Using LAMMPS 22 Jul 2025 with EAM, the Young's modulus, bulk modulus and volume per atom were calculated for 11 crystals that contain iron. The table below shows what came out. We should keep in mind that the mean atomic mass is not a calculated result. It is simply read off from the formula.

| crystal | structure | Young's modulus (GPa) | bulk modulus (GPa) | volume per atom (Å³) | mean atomic mass (u) |
|---|---|---|---|---|---|
| Fe3CoNi8 | Pmmm | 178 | 159.3 | 11.1 | 58.00 |
| FeCo3 | C2/m | 140 | 164.0 | 11.2 | 58.16 |
| FeCoNi5Pt | P4/mmm | 180 | 182.5 | 11.2 | 75.42 |
| Fe4Ni3 | C2/m | 213 | 199.0 | 11.3 | 57.07 |
| Fe2CoNi | R3m | 122 | 139.5 | 11.3 | 57.33 |
| Fe3Co2 | I4/mmm | 189 | 183.8 | 11.4 | 57.08 |
| Fe3Co | Pmma | 196 | 178.6 | 11.6 | 56.62 |
| Fe7W | Im-3m | 243 | 205.0 | 12.1 | 71.84 |
| Fe2CoNi2Pd2Pt | Pmmm | 143 | 169.4 | 12.6 | 86.99 |
| FeNi4Au2 | R-3m | 110 | 131.5 | 13.0 | 97.79 |
| TiFePd6 | P4/mmm | 120 | 167.1 | 14.8 | 92.78 |

The bulk modulus spans a range from 131.5 GPa for FeNi4Au2 up to 205.0 GPa for Fe7W. These are the lowest and highest values in the table. The bulk modulus and the Young's modulus tend to go together here. In most cases, a crystal whose bulk modulus is higher also has a Young's modulus that is higher, although there can be exceptions. TiFePd6 does not follow this pattern. Its bulk modulus of 167.1 GPa is higher than the 159.3 GPa of Fe3CoNi8, yet its Young's modulus, 120 GPa, is lower than that of Fe3CoNi8 (178 GPa).